# Crystals that contain bismuth: calculated mean nearest-neighbour distance and minimum direct gap

The entries of the following table give the mean nearest-neighbour distance and minimum direct gap of 10 crystals that contain bismuth, as computed with r2SCAN in VASP. The mean atomic mass listed in the table is obtained from the formula, not from the calculations. It should be kept in mind that such calculations say nothing about whether each of these crystals can be made. Some are known only on paper.

```
crystal                mean atomic mass (u)  mean nearest-neighbour distance (Å)  minimum direct gap (eV)
SrTa2Bi2O9 (I4/mmm)                   72.25                                 2.11                      3.2
AlBiO3 (R-3c)                         56.79                                 2.00                      3.1
MgInBiH6 (P3m1)                       39.35                                 1.87                      1.2
La2ScBiO6 (Fm-3m)                     62.77                                 2.24                      0.4
CsNa2Bi (Heusler)                     96.97                                 3.55                      0.6
LuNiBi (half-Heusler)                147.55                                 2.75                      0.4
NaBiO3 (R-3)                          55.99                                 2.15                      1.8
RbBiS2 (R-3m)                         89.64                                 2.98                      2.1
La2AlBiO6 (P-6m2)                     60.98                                 2.15                      3.1
NaBiTe2 (Fdd2)                       121.79                                 3.01                      1.2
```

The mean nearest-neighbour distance and the mean atomic mass broadly rise together. Where the mean nearest-neighbour distance is larger, the mean atomic mass is usually higher too. Comparing CsNa2Bi with LuNiBi shows a departure from the tendency: CsNa2Bi has the larger mean nearest-neighbour distance (3.55 Å versus 2.75 Å) but the lower mean atomic mass (96.97 u versus 147.55 u). At 3.55 Å, the mean nearest-neighbour distance of CsNa2Bi is largest among these crystals, and at 1.87 Å, that of MgInBiH6 is smallest.